Mean nearest-neighbour distance and minimum optical phonon frequency of crystals that contain lutetium

This table lists the mean nearest-neighbour distance and minimum optical phonon frequency of 13 crystals that contain lutetium. We calculate all values with LDA in GPAW.

| crystal | mean nearest-neighbour distance (Å) | min. optical phonon at Γ (cm⁻¹) |
|---|---|---|
| LuB2 (P6/mmm) | 2.0856 | 370.10 |
| LuNiSb (half-Heusler) | 2.6428 | 167.07 |
| LuPdSb (half-Heusler) | 2.7568 | 146.56 |
| LuPtSb (half-Heusler) | 2.7673 | 144.70 |
| LuAuSn (half-Heusler) | 2.8113 | 137.25 |
| LuF3 (P-3m1) | 2.1757 | 128.01 |
| LuPtBi (half-Heusler) | 2.8206 | 123.47 |
| LuPd3 (Cu3Au type) | 2.8132 | 120.69 |
| LuHgSn (half-Heusler) | 2.8993 | 109.53 |
| LuAu2 (I4/mmm) | 2.9072 | 94.29 |
| Lu3PbC (Pm-3m) | 2.5227 | 89.97 |
| Lu3TlC (Pm-3m) | 2.5217 | 79.76 |
| LaLuN2 (P4/mmm) | 2.4857 | −433.58 |

The minimum optical phonon frequency ranges from −433.58 cm⁻¹ for LaLuN2 to 370.10 cm⁻¹ for LuB2. The minimum optical phonon frequency varies without any clear dependence on the mean nearest-neighbour distance.

In the table of phonon frequencies, the minus sign denotes an imaginary frequency. A structure with an imaginary frequency is not stable as it stands.